Calculated with MACE-MPA-0 in MACE, the volume per atom and density of 17 crystals of space group Pm that contain oxygen are collected in the table below. Unlike the other columns, the mean atomic mass follows directly from the formula.

```
crystal       mean atomic mass (u)  volume per atom (Å³)  density (g/cm³)
BaHf2PbO6                    79.75                  14.8             8.97
ZrHfSnPb3O9                  76.93                  14.7             8.68
Ti2SnPb3O9                   65.34                  14.7             7.37
WPbO5                        67.29                  14.5             7.72
Mg3ZnCd2O6                   38.26                  13.7             4.63
Cd2SeSO8                     38.65                  13.6             4.73
VSbO5                        36.10                  13.1             4.57
MgCdCu2O4                    40.98                  13.0             5.24
Al2In2CdHgO8                 51.76                  12.8             6.70
Zr3HfO8                      48.35                  12.3             6.51
Zn3CuO4                      40.46                  12.3             5.46
TaNbV2O8                     41.98                  11.7             5.98
HfTi2TaO8                    48.60                  11.7             6.93
Hf2TiGeO8                    50.46                  11.5             7.28
YAuH2O4                      43.99                  11.1             6.60
Be2Al3GaO8                   21.19                  10.9             3.23
BeSiCO                       16.28                   9.4             2.87
```

The density and the mean atomic mass mostly rise together across the table. The tendency fails for Zn3CuO4 and MgCdCu2O4. Although Zn3CuO4 has the higher density, 5.46 g/cm³ against 5.24 g/cm³, its mean atomic mass of 40.46 u is lower than the 40.98 u of MgCdCu2O4. MgCdCu2O4 has heavier atoms than Zn3CuO4 yet the lower density. The explanation is its volume per atom of 13.0 Å³, against 12.3 Å³. Density is mean atomic mass divided by volume per atom, so a larger volume can outweigh heavier atoms. The highest density in the table belongs to BaHf2PbO6, at 8.97 g/cm³, and the lowest to BeSiCO, at 2.87 g/cm³. For the rest of the table the mean density is 5.44 g/cm³, compared with 8.19 g/cm³ for the 4 crystals that contain lead.